The table holds 11 point defects in crystals that contain zinc. It lists their maximum gap near the Fermi level and distance to the site's neighbours. The unnamed code was used to compute these with r2SCAN+rVV10.

| crystal | crystal structure | defect | max. gap near the Fermi level (eV) | mean distance to neighbours (Å) |
|---|---|---|---|---|
| ZnCN2 | I-42d | As-doped, cell of 32 atoms | 2.998 | 1.79 |
| ZnAl2O4 | spinel | Ga-doped, cell of 56 atoms | 4.644 | 1.97 |
| ZnSnO3 | R-3 | Ta-doped, cell of 40 atoms | 2.262 | 2.01 |
| ZnGeO3 | R-3 | Sb-doped, cell of 40 atoms | 2.671 | 2.06 |
| Mg2Zn3O5 | R3m | 6.67% F | 1.271 | 2.15 |
| ZnO | wurtzite | Pt-doped, cell of 36 atoms | 0.644 | 2.16 |
| Cu2ZnSnS4 | I-4 | Ge-doped, cell of 32 atoms | 0.252 | 2.56 |
| ZnS | P6_3mc | Ca-doped, cell of 32 atoms | 2.645 | 2.59 |
| ZnSe | wurtzite | Sn-doped, cell of 36 atoms | 0.312 | 2.61 |
| Cu2ZnSnSe4 | I-4 | Te-doped, cell of 32 atoms | 0.232 | 2.74 |
| Zn2SeS | P3m1 | 25% I, +1% biaxial strain in the (0001) plane | 1.928 | 2.81 |

The largest distance to the site's neighbours belongs to Zn2SeS with 25% I, with 2.81 Å. The smallest belongs to As-doped ZnCN2, with 1.79 Å. The distance to the site's neighbours mostly falls as the maximum gap near the Fermi level grows. A few crystals may break this pattern. Compare Zn2SeS with 25% I with Ge-doped Cu2ZnSnS4. The maximum gap near the Fermi level is larger for Zn2SeS with 25% I, at 1.928 eV against 0.252 eV. The distance to the site's neighbours of Zn2SeS with 25% I, 2.81 Å, is nevertheless larger than that of Ge-doped Cu2ZnSnS4, 2.56 Å.